For 8 crystals that contain hafnium, Fermi velocity and density of states near the Fermi level were calculated with revTPSS using VASP 6.6.1. The results are tabulated below. The calculations use structures relaxed with PBE. The mean atomic mass is not a calculated result but follows from the formula.

```
crystal          mean atomic mass (u)  mean Fermi velocity (×10⁵ m/s)  DOS within 0.2 eV of the Fermi level (states/eV per atom)
Hf2GeSn (P3m1)                    137                            4.91                                                       0.83
HfSiSnC (Pmm2)                     84                            3.18                                                       0.72
BaHfGeCl (R3m)                    106                            3.58                                                       0.61
BaHfSiCl (R3m)                     95                            4.14                                                       0.52
YHfRu2 (P4/mmm)                   117                            6.98                                                       0.40
BaHfCCl (R3m)                      91                            5.11                                                       0.35
ZrHfN2 (P4/mmm)                    74                            9.94                                                       0.32
ZrHfCN (R3m)                       74                            8.50                                                       0.24
```

The Fermi velocity is highest for ZrHfN2, at 9.94 ×10⁵ m/s, and lowest for HfSiSnC, at 3.18 ×10⁵ m/s. In most cases, the density of states near the Fermi level decreases as the Fermi velocity increases. Against this tendency, Hf2GeSn has a higher Fermi velocity than BaHfGeCl (4.91 ×10⁵ m/s against 3.58 ×10⁵ m/s) and still a higher density of states near the Fermi level (0.83 states/eV per atom against 0.61 states/eV per atom). The series BaHfCCl 5.11 ×10⁵ m/s, BaHfSiCl 4.14 ×10⁵ m/s, BaHfGeCl 3.58 ×10⁵ m/s varies one element down a group, and the Fermi velocity goes down with every step.